Data on crystals of space group Amm2: density, formation energy and volume per atom

Listed here are 12 crystals of space group Amm2 together with their density, formation energy and volume per atom, which were computed with vdW-DF-C09 using SIESTA. The mean atomic mass listed in the table is not a result of the calculations but follows directly from the chemical formula.

<table>
<tr><th>crystal</th><th>mean atomic mass (u)</th><th>density (g/cm³)</th><th>formation energy (eV/atom)</th><th>volume per atom (Å³)</th></tr>
<tr><td>Ca3LaTaAl3O12</td><td>36</td><td>5.35</td><td>−3.41</td><td>11.06</td></tr>
<tr><td>CdNiO4</td><td>39</td><td>6.24</td><td>−0.66</td><td>10.43</td></tr>
<tr><td>Sr3LaTaAl3O12</td><td>43</td><td>6.20</td><td>−3.46</td><td>11.46</td></tr>
<tr><td>Ba3LaTaAl3O12</td><td>50</td><td>6.88</td><td>−3.41</td><td>12.13</td></tr>
<tr><td>Ti4NbW2MoSi8</td><td>61</td><td>6.84</td><td>−0.41</td><td>14.75</td></tr>
<tr><td>La2Al4Ni3Ag3</td><td>74</td><td>6.89</td><td>−0.36</td><td>17.78</td></tr>
<tr><td>La2Al4Cu3Ag3</td><td>75</td><td>6.80</td><td>−0.33</td><td>18.32</td></tr>
<tr><td>Ga4SbAs3</td><td>78</td><td>5.24</td><td>−0.24</td><td>24.78</td></tr>
<tr><td>La2Al4Ag3Pd3</td><td>86</td><td>7.47</td><td>−0.59</td><td>19.04</td></tr>
<tr><td>AgBiS2</td><td>95</td><td>7.04</td><td>−0.29</td><td>22.48</td></tr>
<tr><td>La2Al4Ag3Au3</td><td>108</td><td>9.11</td><td>−0.52</td><td>19.76</td></tr>
<tr><td>SrZrTe6</td><td>118</td><td>6.57</td><td>−0.74</td><td>29.84</td></tr>
</table>

In general, a higher mean atomic mass goes along with a larger volume per atom in this set. La2Al4Ag3Au3 and Ga4SbAs3 go against this: La2Al4Ag3Au3 has the higher mean atomic mass of the two (108 u against 78 u), yet its volume per atom is smaller (19.76 Å³ against 24.78 Å³).